### Calculated distance to the site's neighbours and gap between filled and empty levels of vanadium-doped crystals that contain phosphorus

The table below contains 6 vanadium-doped crystals that contain phosphorus, together with their distance to the site's neighbours and gap between filled and empty levels as calculated in VASP with r2SCAN.

```
crystal  crystal structure                     defect  mean distance to neighbours (Å)  gap between filled and empty levels (eV)
NbPO5               P4/nmm  V-doped, cell of 28 atoms                             1.84                                       2.0
BPO4                   I-4  V-doped, cell of 30 atoms                             1.71                                       3.8
ZnSnP2               I-42d  V-doped, cell of 32 atoms                             2.34                                       0.1
TiPN3                 Amm2  V-doped, cell of 30 atoms                             1.94                                       0.7
TaP                 I4_1md  V-doped, cell of 36 atoms                             2.48                                       0.0
NbP2                  C2/m  V-doped, cell of 36 atoms                             2.53                                       0.0
```

As a general tendency, the gap between filled and empty levels is smaller where the distance to the site's neighbours is larger. Among these crystals, the distance to the site's neighbours of V-doped NbP2 is the largest, at 2.53 Å. That of V-doped BPO4 is the smallest, at 1.71 Å.